Formation energy and band gap computed for crystals of space group P4/nmm

For 20 crystals of space group P4/nmm, formation energy and band gap were computed at the PBE+D3(BJ) level with CP2K 2026.2, as listed below. The mean atomic mass is derived from the composition alone, not from the calculations.

```
crystal    mean atomic mass (u)  formation energy (eV/atom)  band gap (eV)
InBi                      161.9                     -0.0122           0.00
NaPbAs                    101.7                     -0.1047           0.00
NaHgAs                     99.5                     -0.2104           0.00
InAs                       94.9                      0.0192           0.00
CsAgCl2                    77.9                     -1.3508           2.18
LaAgSO                     73.7                     -2.0775           1.39
InP                        72.9                      0.1051           0.00
ZnSe                       72.2                     -0.5039           1.62
CuBr                       71.7                     -0.3713           0.94
Ca2TeSe                    71.7                     -1.9134           1.50
ZnHgSn2O4                  70.9                     -0.8682           0.00
ZnCdSn2O4                  59.9                     -1.0617           1.01
NaZnAs                     54.4                     -0.4466           0.62
ZnCuSn2O4                  53.8                     -0.9509           0.00
NaLaSO                     52.5                     -2.3946           3.20
MgZnSn2O4                  48.9                     -1.4465           1.37
NaMgAs                     40.7                     -0.6492           1.10
NaAlGa                     39.9                     -0.0759           0.00
NaAlSi                     26.0                     -0.0938           0.00
LiHO                        8.0                     -1.6081           4.35
```

Mean band gap: 0.00 eV for the 3 entries that contain indium, 1.13 eV for the rest. The formation energy and the band gap tend to move in opposite directions across the table. CuBr and ZnCuSn2O4 go against this: CuBr has the higher formation energy (-0.3713 eV/atom against -0.9509 eV/atom), yet its band gap is larger, 0.94 eV against 0.00 eV. Likewise, ZnSe has a higher formation energy than ZnCdSn2O4, with -0.5039 eV/atom against -1.0617 eV/atom, but a larger band gap, with 1.62 eV against 1.01 eV.

With PBE+D3(BJ), calculated band gaps tend to fall below the measured values.